For 8 crystals that contain strontium, bulk modulus, shear modulus and longitudinal speed of sound were computed at the PBE+D3(BJ) level with VASP 6.6.1, as listed below.

| crystal | bulk modulus (GPa) | shear modulus (GPa) | longitudinal speed of sound (km/s) |
|---|---|---|---|
| SrMg3O4 (Pm-3m) | 128 | 90 | 7.96 |
| SrCaH4 (P4/nmm) | 41 | 29 | 5.63 |
| Sr3MgO4 (Pm-3m) | 98 | 65 | 6.29 |
| SrH2 (fluorite) | 37 | 26 | 4.85 |
| SrCaH4 (P4/mmm) | 41 | 29 | 5.64 |
| SrO (rock salt) | 90 | 59 | 5.80 |
| SrMgO2 (P4/mmm) | 109 | 74 | 6.97 |
| SrHgPBr (Pmm2) | 24 | 13 | 2.71 |

The longitudinal speed of sound is highest for SrMg3O4 at 7.96 km/s and lowest for SrHgPBr at 2.71 km/s. As a rule, the entries with higher longitudinal speeds of sound also show higher shear moduli. Mean longitudinal speed of sound: 7.07 km/s for the 3 entries that contain magnesium, 4.93 km/s for the rest.